### A comparison of isotopically pure lattice thermal conductivity at 300 K, shear modulus, elastic constant C11 and elastic constant C13 across crystals that contain boron

Calculations with PET-MAD-S 1.6, performed in UPET, provide the isotopically pure lattice thermal conductivity at 300 K, shear modulus, elastic constant C11 and elastic constant C13 of the 9 crystals that contain boron gathered in the following table.

```
crystal   structure  lattice thermal conductivity at 300 K, single isotopes (W/(m K))  shear modulus (GPa)  C11 (GPa)  C13 (GPa)
Al2BAsP2       P3m1                                                              60.6                60.29     172.65      43.85
ScBS3          R-3c                                                               5.5                36.49     148.29      50.41
ScBSe3         R-3c                                                               4.9                32.38     124.79      39.65
GaBP2         P-4m2                                                             103.5                85.08     234.47      71.58
AgBO2         I-42d                                                               7.4                85.65     338.01     154.16
B3SbAsP        P3m1                                                             178.9               109.35     289.54      43.85
Al2BAs3        P3m1                                                              48.2                51.95     146.41      40.28
AlBAs2        P-4m2                                                              96.7                64.44     173.48      52.58
BN         wurtzite                                                            1191.3               375.98     913.66      44.53
```

In terms of isotopically pure lattice thermal conductivity at 300 K, the table spans from ScBSe3, at 4.9 W/(m K), up to BN, at 1191.3 W/(m K). On the whole, the shear modulus is higher where the isotopically pure lattice thermal conductivity at 300 K is higher, although the trend is not strict. Among the departures from this tendency is Al2BAsP2. Its isotopically pure lattice thermal conductivity at 300 K of 60.6 W/(m K) exceeds the 7.4 W/(m K) of AgBO2, whereas its shear modulus (60.29 GPa) is lower than the 85.65 GPa found for AgBO2.